Below are 17 crystals that contain tantalum. The columns give their density, bulk modulus and Young's modulus. These values come from PET-OMAD-S calculations in UPET. Unlike the other values, the mean atomic mass is not computed. It comes from the formula alone.

| crystal | structure | density (g/cm³) | bulk modulus (GPa) | Young's modulus (GPa) | mean atomic mass (u) |
|---|---|---|---|---|---|
| Ti6TaNb5Al12 | I4mm | 5.40 | 123.25 | 146.54 | 52 |
| TaB | rock salt | 13.36 | 242.03 | 417.38 | 96 |
| TaAsP | Pmmn | 10.40 | 150.91 | 221.46 | 96 |
| Li2TaVSe6 | R3 | 5.88 | 43.85 | 43.09 | 72 |
| Ta3P2C | R32 | 12.07 | 230.10 | 299.72 | 103 |
| Ta3PC2 | R32 | 12.89 | 241.35 | 277.25 | 100 |
| Ta4VC5 | I4/mmm | 13.08 | 299.17 | 418.51 | 83 |
| TaWAs4 | Cmmm | 11.44 | 150.74 | 198.37 | 111 |
| TaV4 | C2/m | 9.16 | 166.78 | 63.54 | 77 |
| Ti2TaRu3 | P4/mmm | 11.01 | 219.16 | 236.34 | 97 |
| Ta2WSi6 | C222 | 9.44 | 189.83 | 314.91 | 79 |
| Ta8W | I4/mmm | 17.28 | 183.47 | 85.78 | 181 |
| TaNb2C3 | I4/mmm | 10.13 | 287.06 | 375.93 | 67 |
| TaVWC2 | R3m | 12.96 | 270.58 | 325.62 | 88 |
| TaNb4N5 | R-3m | 9.85 | 336.81 | 400.01 | 62 |
| Ta2NbVC4 | Pmm2 | 10.95 | 290.84 | 403.65 | 69 |
| Ta4NbWC6 | P3m1 | 13.69 | 308.65 | 382.50 | 89 |

- Crystals with a higher bulk modulus mostly have a higher Young's modulus as well. This is a tendency, not a strict rule.
- An exception: Ta4NbWC6 has a bulk modulus of 308.65 GPa, above the 242.03 GPa of TaB. Its Young's modulus, 382.50 GPa, is lower than the 417.38 GPa of TaB.
- Among the crystals here, 7 contain carbon. For these, the Young's modulus averages 354.74 GPa. For all others it averages 212.74 GPa.